## Crystals of space group P3m1 that contain sulfur compared by densities of states near the Fermi level

I ran LAK calculations in VASP for 9 crystals of space group P3m1 that contain sulfur, and the table collects the resulting densities of states near the Fermi level. Before these calculations, I had relaxed the crystal structures with PBE+D3(BJ). The mean atomic mass in the table follows from the formula alone, not from any calculation.

| crystal | DOS within 0.2 eV of the Fermi level (states/eV per atom) | mean atomic mass (u) |
|---|---|---|
| VMoSe2S2 | 0.13 | 61 |
| TiMo2Se3S3 | 0.12 | 64 |
| VMo2Se3S3 | 0.12 | 64 |
| NbMoSe2S2 | 0.45 | 68 |
| TaMo2Se3S3 | 0.25 | 78 |
| TaMoSe2S2 | 0.40 | 83 |
| Re2SeS3 | 0.75 | 91 |
| ReWTeS3 | 0.24 | 99 |
| Pt2TeSe2S | 0.51 | 118 |

The mean atomic mass and the density of states near the Fermi level largely move in step: the higher the one, the higher the other, as a rule. The rule does not hold for ReWTeS3 compared with NbMoSe2S2. Its mean atomic mass is higher (99 u versus 68 u), but its density of states near the Fermi level is lower (0.24 states/eV per atom versus 0.45 states/eV per atom).

In the series VMoSe2S2 0.13 states/eV per atom, NbMoSe2S2 0.45 states/eV per atom, TaMoSe2S2 0.40 states/eV per atom, one element goes down its group each time, but the density of states near the Fermi level neither rises nor falls throughout. On average, the density of states near the Fermi level is 0.24 states/eV per atom for the 6 crystals that contain molybdenum and 0.50 states/eV per atom for the rest.

Keep in mind that calculations of this sort leave open whether all of these crystals can be made, and some exist only on paper.